The table covers 7 crystals with the fluorite structure. Their maximum zone-centre phonon frequency without LO shift, lattice parameter a and minimum optical phonon frequency were obtained from calculations with MACE-MPA-0 in MACE.

```
crystal  max. phonon at Γ, no LO shift (cm⁻¹)  a (Å)  min. optical phonon at Γ (cm⁻¹)
TiH2                                   1269.8   4.40                           1048.8
CeO2                                    409.8   5.46                            242.1
TiSi2                                   285.7   5.84                            217.7
VO2                                     434.0   4.79                            184.4
BaF2                                    241.8   6.30                            162.9
CoMo2                                   159.6   5.70                            141.7
NiRu2                                   244.3   5.62                            126.0
```

In the table, TiH2 has the smallest lattice parameter a, 4.40 Å, and BaF2 the largest, 6.30 Å. Crystals with a larger lattice parameter a tend to have a lower maximum zone-centre phonon frequency without LO shift. TiSi2 and CoMo2 do not follow this: TiSi2 has the larger lattice parameter a (5.84 Å against 5.70 Å), but its maximum zone-centre phonon frequency without LO shift is higher (285.7 cm⁻¹ against 159.6 cm⁻¹).